For 7 crystals that contain gallium, the minimum direct gap and effective electron mass given here were calculated with GLLB-SC, using GPAW. The crystal structures had been relaxed with PBEsol before these calculations were performed. Unlike the other columns, the mean atomic mass is obtained from the formula alone and not from the calculations.

| crystal | structure | minimum direct gap (eV) | mean atomic mass (u) | electron mass (mₑ) |
|---|---|---|---|---|
| AlGaO3 | P2_1 | 6.658 | 29 | 0.5 |
| ScGaO3 | P6_3/mmc | 5.452 | 33 | 0.4 |
| YScGa2O6 | P2_1/c | 4.614 | 37 | 0.5 |
| CsGaSe3 | P2_1/c | 3.226 | 88 | 0.7 |
| Ga5AsP4 | Cm | 2.615 | 55 | 0.3 |
| AlGaIn2N4 | Cm | 1.442 | 48 | 0.1 |
| Al3GaSb4 | P-43m | 1.113 | 80 | 0.1 |

For the subset of 3 crystals that contain aluminium, the average effective electron mass amounts to 0.2 mₑ, whereas the other crystals give an average of 0.5 mₑ. Taken as a whole, the data suggest that a larger minimum direct gap is usually accompanied by a larger effective electron mass. ScGaO3 and CsGaSe3 illustrate that the relation is not strict: ScGaO3 has the larger minimum direct gap of the two (5.452 eV against 3.226 eV), yet the smaller effective electron mass (0.4 mₑ against 0.7 mₑ).